### Computed band gaps for crystals that contain calcium

The following table contains calculated values of the band gaps for 14 crystals that contain calcium. The calculations were performed in VASP 6.6.1 with r2SCAN. All crystal structures had been relaxed with PBE before the present calculations were made. It should be kept in mind that the mean atomic mass follows from the composition and was not calculated.

```
crystal      structure  band gap (eV)  mean atomic mass (u)
CaTi2O5           Pmmn          3.438                  27.0
Ca2TiSnO6         Pmm2          3.228                  34.3
Ca2HN            P-3m1          1.926                  23.8
Ca3ZnO4          Pm-3m          1.568                  31.2
Ca3SbN           Pm-3m          0.755                  51.2
CaB2C2          I4/mcm          0.702                  17.1
SrCa2MgGe2      Pmn2_1          0.216                  56.2
Ca2Sn             Pnma          0.146                  66.3
Ca2NbBiO6       P4/mmm          0.000                  47.8
CaTiBePb2       P4/nmm          0.000                 102.3
CaCu2PbSe4      P4/mmm          0.000                  86.3
Ca2Au3Sb3O8        R32          0.000                  72.8
CaLaAl8           Cmmm          0.000                  39.5
BaCa2PbSe       P4/mmm          0.000                 100.7
```

In general, crystals with a larger band gap have a lower mean atomic mass, although the relation is not strict. The tendency is not followed by Ca2TiSnO6 and CaB2C2. Here Ca2TiSnO6 has the larger band gap, 3.228 eV compared with 0.702 eV, while its mean atomic mass of 34.3 u is higher than the value of 17.1 u for CaB2C2. The 3 crystals that contain titanium have a mean band gap of 2.222 eV, compared with 0.483 eV for the remaining crystals.